Below, the shear modulus and density of 9 crystals that contain oxygen are shown. These values were obtained from PBE calculations in VASP 6.6.1.

<table>
<tr><th>crystal</th><th>shear modulus (GPa)</th><th>density (g/cm³)</th></tr>
<tr><td>In2O3 (P-3m1)</td><td>23.26</td><td>7.1</td></tr>
<tr><td>LaGaO3 (R-3c)</td><td>75.33</td><td>7.0</td></tr>
<tr><td>Ge2CSO (Cc)</td><td>35.43</td><td>3.7</td></tr>
<tr><td>CdMoSnO6 (P312)</td><td>34.55</td><td>5.9</td></tr>
<tr><td>Zn4SO3 (P-43m)</td><td>37.79</td><td>5.0</td></tr>
<tr><td>MgHfO3 (C2/m)</td><td>38.56</td><td>6.4</td></tr>
<tr><td>SrPbO3 (cubic perovskite)</td><td>56.95</td><td>7.2</td></tr>
<tr><td>YBiO4 (I4_1/amd)</td><td>22.47</td><td>6.3</td></tr>
<tr><td>Cu3AuSO (R3m)</td><td>4.38</td><td>6.9</td></tr>
</table>

The density and the shear modulus are not related in any clear way here. Of all entries, the density of SrPbO3 is highest (7.2 g/cm³). That of Ge2CSO is lowest (3.7 g/cm³). Averaged over the 3 crystals that contain sulfur, the density is 5.2 g/cm³. Averaged over the others, it is 6.7 g/cm³. LaGaO3 and Cu3AuSO have nearly the same density: 7.0 g/cm³ and 6.9 g/cm³. Their shear modulus differs clearly, 75.33 GPa against 4.38 GPa.